Table of band gap and volume per atom for crystals that contain oxygen

The table lists band gap and volume per atom for 15 crystals that contain oxygen. I calculated every value with r2SCAN, running VASP.

\begin{tabular}{lrr}
\hline
crystal & band gap (eV) & volume per atom (Å³) \\
\hline
Ba4PdO6 (R-3c) & 1.620 & 17.42 \\
CuBiO2 (Immm) & 0.854 & 16.53 \\
Sr2AgAuO4 (C2/m) & 1.640 & 15.69 \\
LaAlAg2O4 (C2/m) & 1.786 & 14.91 \\
Mg2CdGe3O6 (Cm) & 1.711 & 14.25 \\
BaSrTaSnO6 (P4/mmm) & 0.000 & 14.22 \\
Sr3Sc2HfO9 (P-3m1) & 0.000 & 13.92 \\
LaSc2AlO6 (P4/mmm) & 0.000 & 12.97 \\
BaSrMgWO6 (F-43m) & 3.163 & 12.93 \\
LuTaO4 (P-42\_1m) & 3.709 & 12.80 \\
Ti2SnPb3O9 (P4/mmm) & 2.095 & 12.58 \\
Ti2AlBiO6 (P4/mmm) & 0.000 & 11.91 \\
ZnO (P6\_3/mmc) & 1.460 & 11.40 \\
HfTi3O8 (Immm) & 2.391 & 10.94 \\
WSiO4 (I4\_1md) & 0.766 & 9.45 \\
\hline
\end{tabular}

Between the band gap and the volume per atom there is no clear connection in these results.